The table below lists the effective hole mass and band gap of 13 crystals that contain boron. All values were calculated with mBJ using VASP. All calculations were performed on structures that had been relaxed with r2SCAN beforehand.

| crystal | hole mass (mₑ) | band gap (eV) |
|---|---|---|
| In3BN4 (Pm) | 0.361 | 1.1 |
| Y2In3BN6 (Cm) | 1.237 | 1.6 |
| B6AsP5 (Cm) | 0.322 | 1.9 |
| NaLiB2C2 (P-6m2) | 1.478 | 2.0 |
| Sc2PbB2S7 (R32) | 1.859 | 3.0 |
| Sc3Al3B2N8 (Pm) | 1.440 | 3.0 |
| Sc2Al3B3N8 (Pm) | 1.450 | 3.1 |
| InTlB2O6 (R-3) | 1.706 | 3.2 |
| Sc3Al3GaBN8 (Pm) | 1.628 | 3.3 |
| Al2GaB3N6 (P3m1) | 0.790 | 4.6 |
| InBO3 (R-3c) | 1.849 | 4.9 |
| AlBN2 (P3m1) | 0.984 | 5.3 |
| Al2BN3 (P3m1) | 0.867 | 5.5 |

The largest band gap in the table is found for Al2BN3 (5.5 eV), and the smallest band gap for In3BN4 (1.1 eV). When the entries are compared, no systematic connection is found between the band gap and the effective hole mass. The 6 crystals that contain aluminium have a mean band gap of 4.1 eV, while the mean for the remaining crystals is 2.5 eV.

Whether each of these crystals can actually be made is not established by such calculations. Some are known only as computed structures.